We calculate formation energy and volume per atom for 10 crystals that contain calcium with PBEsol, using GPAW, and list them below.

| crystal | structure | formation energy (eV/atom) | volume per atom (Å³) |
|---|---|---|---|
| Ca4Li5Al3 | P2/m | -0.1420 | 23.3 |
| CaMgSi | P4/nmm | -0.4324 | 22.8 |
| Ca2AgSn | Amm2 | -0.4906 | 27.2 |
| Ca2Ge | P6_3/mmc | -0.5932 | 25.7 |
| Ca3GeN | Pm-3m | -0.7855 | 21.7 |
| CaZnC2O6 | R-3 | -1.9150 | 10.7 |
| Ba2CaIrO6 | Fm-3m | -2.2067 | 14.4 |
| Ca2WTeO8 | I-4 | -2.2666 | 12.8 |
| CaNbO3 | cubic perovskite | -2.8317 | 12.6 |
| Ba2CaWO6 | Fm-3m | -2.8692 | 14.7 |

Sorting by volume per atom roughly sorts by formation energy too: the larger the volume per atom, the higher the formation energy, on the whole. Exceptions exist, among them Ba2CaWO6 and CaZnC2O6. The volume per atom of Ba2CaWO6 is larger (14.7 Å³ versus 10.7 Å³), while its formation energy is lower (-2.8692 eV/atom versus -1.9150 eV/atom). Another case: Ca2AgSn shows a larger volume per atom than Ca4Li5Al3 does (27.2 Å³ and 23.3 Å³), and still its formation energy, at -0.4906 eV/atom, is lower than the -0.1420 eV/atom of Ca4Li5Al3.

Calculations like these leave open whether each crystal can actually be made. Some are purely hypothetical.